This table lists the net spin moment per atom and band gap on the k-point mesh of 7 crystals that contain strontium, calculated with r2SCAN in VASP. Before these calculations, all structures had been relaxed with PBE+U. Gaps under 0.1 eV are given as zero. The mean atomic mass column comes straight from the chemical formula, not from the calculations.

```
crystal       structure  net moment per atom (μB)  gap on the k-point mesh (eV)  mean atomic mass (u)
SrV2CuF11          I4/m                      0.17                          0.00                 30.80
SrCr2F8            C2/m                      0.00                          1.87                 31.24
Sr5V3Mn2O15       P-3m1                      0.36                          0.00                 37.63
Sr3VCoO6           R-3c                      0.28                          0.00                 42.61
Ba3SrNi4F16          Cm                      0.00                          2.61                 43.26
Ba2Sr2Mn3O10     I4/mmm                      0.55                          0.00                 45.57
Sr4MnO6            R-3c                      0.27                          2.34                 45.58
```

Crystals with a larger band gap on the k-point mesh tend to have a smaller net spin moment per atom. Sr4MnO6 and SrV2CuF11 go against the trend. With 2.34 eV against 0.00 eV, Sr4MnO6 has the larger band gap on the k-point mesh, yet its net spin moment per atom of 0.27 μB is larger than the 0.17 μB of SrV2CuF11. The 4 crystals that contain oxygen have a mean net spin moment per atom of 0.36 μB, the others one of 0.06 μB.